Calculations with LDA in GPAW give the minimum direct gaps shown here. The set holds 11 crystals of space group Cm. The structures were relaxed beforehand with PBE, a different method. Mean atomic mass needs no calculation. The formula alone gives it.

```json
[
  {"crystal": "Si11Ge", "minimum direct gap (eV)": 0.950, "mean atomic mass (u)": 31.80},
  {"crystal": "Al4GaAsP4", "minimum direct gap (eV)": 1.677, "mean atomic mass (u)": 37.65},
  {"crystal": "AlGa4N5", "minimum direct gap (eV)": 2.089, "mean atomic mass (u)": 37.59},
  {"crystal": "AlGaInN3", "minimum direct gap (eV)": 1.261, "mean atomic mass (u)": 42.26},
  {"crystal": "AlGa4P5", "minimum direct gap (eV)": 1.672, "mean atomic mass (u)": 46.07},
  {"crystal": "AlIn3O6", "minimum direct gap (eV)": 0.895, "mean atomic mass (u)": 46.74},
  {"crystal": "Al3GaIn2As6", "minimum direct gap (eV)": 0.317, "mean atomic mass (u)": 69.15},
  {"crystal": "CsLiH4SO5", "minimum direct gap (eV)": 4.716, "mean atomic mass (u)": 21.33},
  {"crystal": "AlGaInP3", "minimum direct gap (eV)": 0.911, "mean atomic mass (u)": 50.74},
  {"crystal": "Sc2SiGeO7", "minimum direct gap (eV)": 4.375, "mean atomic mass (u)": 27.51},
  {"crystal": "AlGa4As5", "minimum direct gap (eV)": 0.273, "mean atomic mass (u)": 68.05}
]
```

Of all the crystals here, CsLiH4SO5 has the largest minimum direct gap. Its value is 4.716 eV. The smallest minimum direct gap is that of AlGa4As5, 0.273 eV. As a rule, a higher mean atomic mass goes with a smaller minimum direct gap. Some crystals may not follow it. Take Al4GaAsP4 and Si11Ge. Al4GaAsP4 has the higher mean atomic mass, 37.65 u against 31.80 u. But its minimum direct gap is larger, 1.677 eV against 0.950 eV.